Shear modulus, density, Debye temperature and Poisson's ratio of crystals of space group Cmmm

Calculated shear modulus, density, Debye temperature and Poisson's ratio of 10 crystals of space group Cmmm (SevenNet-l3i5, SevenNet 0.13.0).

```json
[
  {"crystal": "TaW", "shear modulus (GPa)": 59, "density (g/cm³)": 17.71, "elastic Debye temperature (K)": 238.20, "Poisson's ratio": 0.3914},
  {"crystal": "LaZn2Pt3", "shear modulus (GPa)": 37, "density (g/cm³)": 12.68, "elastic Debye temperature (K)": 216.19, "Poisson's ratio": 0.3788},
  {"crystal": "Ta3NbC4", "shear modulus (GPa)": 158, "density (g/cm³)": 12.56, "elastic Debye temperature (K)": 525.33, "Poisson's ratio": 0.2855},
  {"crystal": "ThLaPt4Si4", "shear modulus (GPa)": 39, "density (g/cm³)": 11.43, "elastic Debye temperature (K)": 234.98, "Poisson's ratio": 0.3759},
  {"crystal": "TaIrO4", "shear modulus (GPa)": 79, "density (g/cm³)": 10.56, "elastic Debye temperature (K)": 407.83, "Poisson's ratio": 0.3682},
  {"crystal": "LuGaB4", "shear modulus (GPa)": 84, "density (g/cm³)": 7.86, "elastic Debye temperature (K)": 501.42, "Poisson's ratio": 0.2998},
  {"crystal": "Al6CoNi3Ru2", "shear modulus (GPa)": 56, "density (g/cm³)": 6.60, "elastic Debye temperature (K)": 421.81, "Poisson's ratio": 0.3668},
  {"crystal": "Sc2GaInN4", "shear modulus (GPa)": 104, "density (g/cm³)": 5.97, "elastic Debye temperature (K)": 613.48, "Poisson's ratio": 0.2632},
  {"crystal": "ScNbO4", "shear modulus (GPa)": 81, "density (g/cm³)": 4.54, "elastic Debye temperature (K)": 609.72, "Poisson's ratio": 0.3092},
  {"crystal": "Cs2Rb3KBr6", "shear modulus (GPa)": 6, "density (g/cm³)": 3.75, "elastic Debye temperature (K)": 125.05, "Poisson's ratio": 0.3134}
]
```

Of all entries, Ta3NbC4 has the highest shear modulus and Cs2Rb3KBr6 the lowest shear modulus, at 158 GPa and 6 GPa. Crystals with a higher Debye temperature mostly have a higher shear modulus. The trend does not hold for Al6CoNi3Ru2 and TaW. Al6CoNi3Ru2 has the higher Debye temperature, 421.81 K against 238.20 K, but its shear modulus is lower, 56 GPa against 59 GPa.